**Ionisation energy, electron affinity and band gap across a set of films with (11-20) faces**

The table summarizes LDA results from GPAW 26.7.0 for the ionisation energy, electron affinity and band gap of 8 films with (11-20) faces.

| crystal | crystal structure | film | ionisation energy (eV) | electron affinity (eV) | band gap (eV) |
|---|---|---|---|---|---|
| AlInO3(11-20) | R3c | 7.7 Å | 6.865 | 5.020 | 1.8 |
| GaAlAs2(11-20) | R3m | 8.0 Å | 5.369 | 4.385 | 1.0 |
| InBAs2(11-20) | R3m | 3.8 Å | 5.486 | 4.376 | 1.1 |
| Al2BiAs(11-20) | R3m | 8.4 Å | 4.934 | 4.256 | 0.7 |
| GaInBiAs(11-20) | P3m1 | 8.7 Å | 4.804 | 4.111 | 0.7 |
| SiGe3(11-20) | R3m | 9.8 Å, H-capped | 4.527 | 3.656 | 0.9 |
| Mg2SeS(11-20) | R3m | 18.2 Å | 6.389 | 3.632 | 2.8 |
| Si(11-20) | P6_3/mmc | 5.7 Å, H-capped | 5.335 | 3.300 | 2.0 |

The mean band gap is 0.9 eV among the 4 crystals that contain arsenic and 1.9 eV among the rest. The band gap and the ionisation energy tend to rise together, with a larger band gap generally accompanied by a higher ionisation energy. Still, there are departures from the trend, such as Si(11-20) and InBAs2(11-20). Here Si(11-20) has the larger band gap, at 2.0 eV against 1.1 eV, while its ionisation energy is lower, at 5.335 eV against 5.486 eV.